# Crystals that contain tungsten: density, volume per atom, shear modulus and bulk modulus

PBE calculations in CP2K gave the density, volume per atom, shear modulus and bulk modulus listed here for 20 crystals that contain tungsten.

```
crystal          density (g/cm³)  volume per atom (Å³)  shear modulus (GPa)  bulk modulus (GPa)
W2MoO9 (Cmmm)               5.54                 15.17                110.6               171.3
TiWTe8 (P422)               6.81                 30.53                 18.0                31.9
WO3 (ReO3 type)             6.97                 13.80                131.1               234.8
NbWO4 (Cmmm)                8.12                 11.62                116.3               254.6
WSiC2 (P3m1)                8.37                 11.70                115.7               224.4
VWSi2 (Pmmm)                8.79                 13.75                 87.3               199.2
WSnO4 (P4/mmm)              9.28                 10.93                101.0               208.2
WPN (P3m1)                 10.18                 12.44                146.9               241.2
WMoSiC (P3m1)              10.53                 12.62                159.4               270.8
WSiGe (P4/mmm)             10.80                 14.58                156.4               191.3
WP (WC type)               12.22                 14.59                144.3               242.7
NbW (CsCl type)            13.58                 16.92                 78.2               233.0
W2MoN3 (P-6m2)             13.64                 10.26                145.8               351.2
WN (wurtzite)              13.97                 11.76                 73.2               302.5
WMo (Cmmm)                 14.54                 15.97                134.1               283.1
WMo (CsCl type)            14.56                 15.96                137.2               283.5
Ta3WC4 (Pm-3m)             14.75                 10.90                227.1               338.2
WN (WC type)               16.04                 10.24                167.8               378.7
PtIrWMo (Pmm2)             18.20                 15.22                178.8               310.1
TaW5 (Cmmm)                18.66                 16.32                134.3               286.4
```

Of all entries, WN (WC type) has the highest bulk modulus, at 378.7 GPa, while TiWTe8 has the lowest, at 31.9 GPa. Crystals with a higher density mostly have a higher bulk modulus as well.

The trend fails for WSiGe against NbWO4. With the higher density (10.80 g/cm³ against 8.12 g/cm³), WSiGe has the lower bulk modulus (191.3 GPa against 254.6 GPa). The 4 crystals that contain nitrogen average 318.4 GPa in bulk modulus, the others 235.2 GPa.